**Computed elastic constant C44, band gap and elastic constant C33 of crystals that contain oxygen**

Using the unnamed code and PBE+D3(BJ), we determined the elastic constant C44, band gap and elastic constant C33 of 8 crystals that contain oxygen. The table summarizes these results.

\begin{tabular}{lrrrr}
\hline
crystal & structure & C44 (GPa) & band gap (eV) & C33 (GPa) \\
\hline
Sr2ZrHfO6 & P4/mmm & 77.3 & 3.558 & 339 \\
TiBiO3 & R-3 & 24.3 & 0.780 & 59 \\
YIO & P4/nmm & 13.1 & 3.433 & 31 \\
MgH2O2 & P-3m1 & 28.7 & 4.505 & 75 \\
Nb2Mo2O11 & R-3m & 21.0 & 2.227 & 34 \\
WMoS2O2 & P-6m2 & 10.9 & 0.000 & 60 \\
WMoO4 & P-6m2 & 9.9 & 0.445 & 56 \\
Mg2SiSnO6 & R3 & 80.5 & 3.545 & 259 \\
\hline
\end{tabular}

In general, a larger band gap went together with a higher elastic constant C44, although not in every case. The comparison of YIO with TiBiO3 ran counter to this: a band gap of 3.433 eV against 0.780 eV came with an elastic constant C44 of 13.1 GPa against 24.3 GPa, so the elastic constant C44 of YIO was lower. A further exception was found for MgH2O2 and Mg2SiSnO6: MgH2O2 had the larger band gap (4.505 eV against 3.545 eV), yet its elastic constant C44 of 28.7 GPa was lower than the 80.5 GPa of Mg2SiSnO6.